For 13 crystals of space group P6/mmm that contain fluorine, the volume per atom and density were calculated with PBE using the unnamed plane-wave code, and the results are collected in the table below.

| crystal | volume per atom (Å³) | density (g/cm³) |
|---|---|---|
| Pt2F | 14.75 | 15.4 |
| AgPbF4 | 13.92 | 7.8 |
| W2Br2F | 31.46 | 5.8 |
| La4LuF3 | 28.98 | 5.6 |
| NaWF2 | 19.54 | 5.2 |
| TaCl2F | 21.85 | 5.1 |
| Cs3LaF2 | 38.11 | 4.2 |
| Y2Si2F | 23.81 | 3.5 |
| TiBr2F | 27.31 | 3.4 |
| Sc2AlF3 | 17.43 | 2.8 |
| GeF5 | 17.96 | 2.6 |
| NaF2 | 13.14 | 2.6 |
| AlClF2 | 22.33 | 1.9 |

At 15.4 g/cm³, the density of Pt2F exceeds that of every other entry, and at 1.9 g/cm³, the density of AlClF2 is below all the rest. No clear relationship between the density and the volume per atom emerges from this table. The relation used throughout is that density is the mean atomic mass divided by the volume per atom, times 1.6605 to convert from u per Å³ to g/cm³.